Calculated mean nearest-neighbour distance and density for crystals of space group R-3m that contain fluorine

We calculated the mean nearest-neighbour distance and density of 17 crystals of space group R-3m that contain fluorine with PET-OMAD-S, using UPET 0.3.1, and collect the values below. The mean atomic mass listed here is derived from the formula rather than calculated.

| crystal | mean nearest-neighbour distance (Å) | mean atomic mass (u) | density (g/cm³) |
|---|---|---|---|
| TlPF6 | 1.816 | 44 | 4.73 |
| Co2PF | 2.210 | 42 | 6.99 |
| NaBiF4 | 2.340 | 51 | 5.62 |
| BaTiF6 | 1.983 | 37 | 4.38 |
| SrCaF4 | 2.375 | 34 | 3.87 |
| InOF | 2.214 | 50 | 6.98 |
| SrNiF6 | 1.890 | 33 | 4.48 |
| NaHF2 | 1.438 | 15 | 2.12 |
| LuOF | 2.261 | 70 | 9.15 |
| LiHF2 | 1.362 | 11 | 2.25 |
| BaSiF6 | 1.842 | 35 | 4.45 |
| BaGeF6 | 1.937 | 40 | 4.87 |
| YTeF | 2.678 | 79 | 5.54 |
| CsBiF4 | 2.420 | 70 | 5.92 |
| YOF | 2.304 | 41 | 5.32 |
| LaOF | 2.463 | 58 | 5.89 |
| AgHF2 | 1.468 | 37 | 4.42 |

LuOF reaches the highest density in the table (9.15 g/cm³), while NaHF2 has the lowest (2.12 g/cm³). The mean atomic mass and the density tend to move together. Where the mean atomic mass is higher, the density is mostly higher too. Compare YTeF and Co2PF: the mean atomic mass is 79 u for YTeF and 42 u for Co2PF, while the density is 5.54 g/cm³ and 6.99 g/cm³. Against the tendency, the density of YTeF is lower. For YTeF, the heavier atoms are outweighed by the space they fill. Its volume per atom is 23.55 Å³, compared with 9.97 Å³ for Co2PF, which makes YTeF the less dense of the two. The 3 crystals that contain hydrogen have a mean density of 2.93 g/cm³, the others one of 5.58 g/cm³.